### Computed electron affinity, minimum direct gap and ionisation energy for a set of films with (001) faces

Here you find 16 films with (001) faces with their electron affinity, minimum direct gap and ionisation energy, each calculated with PBE0@PBE in GPAW. You start from structures that were already relaxed with r2SCAN.

```
crystal     crystal structure             film  electron affinity (eV)  minimum direct gap (eV)  ionisation energy (eV)
PbSe(001)           rock salt            9.3 Å                    3.25                      1.9                     5.1
Li4HN(001)             I4_1/a            7.4 Å                    1.03                      2.8                     3.6
KSbS2(001)               C2/c           11.7 Å                    2.71                      2.8                     5.5
BaSe(001)           rock salt            6.7 Å                    1.43                      3.7                     5.2
TaNO(001)              P2_1/c           10.3 Å                    4.18                      3.9                     8.0
C(001)                   Ia-3  8.9 Å, H-capped                    0.47                      3.9                     4.4
LiH(001)            rock salt           10.1 Å                    1.18                      4.4                     5.1
AgCl(001)           rock salt            8.2 Å                    3.69                      4.9                     7.0
NaIO4(001)             I4_1/a            8.8 Å                    4.77                      5.2                    10.0
MgO(001)            rock salt            6.3 Å                    1.12                      5.8                     6.9
SiO2(001)            P4_12_12            5.3 Å                    3.60                      6.1                     9.7
HfO2(001)                Pbca           15.2 Å                    2.52                      6.3                     8.8
BaBr2(001)               Pnma            9.9 Å                    1.37                      6.5                     7.8
YNbO4(001)               P2/c            5.3 Å                    2.04                      6.8                     8.8
NaCl(001)           rock salt           11.2 Å                    0.99                      7.1                     8.1
BaCl2(001)               Pnma            9.4 Å                    0.99                      7.3                     8.2
```

In general, a higher ionisation energy goes with a larger minimum direct gap in this table. NaIO4(001) does not fit this tendency: its ionisation energy is higher than that of NaCl(001) (10.0 eV against 8.1 eV), yet its minimum direct gap is smaller, 5.2 eV against 7.1 eV. Split the table into the 6 crystals that contain oxygen and the rest. The mean ionisation energy is 8.7 eV in the first group and 6.0 eV in the second.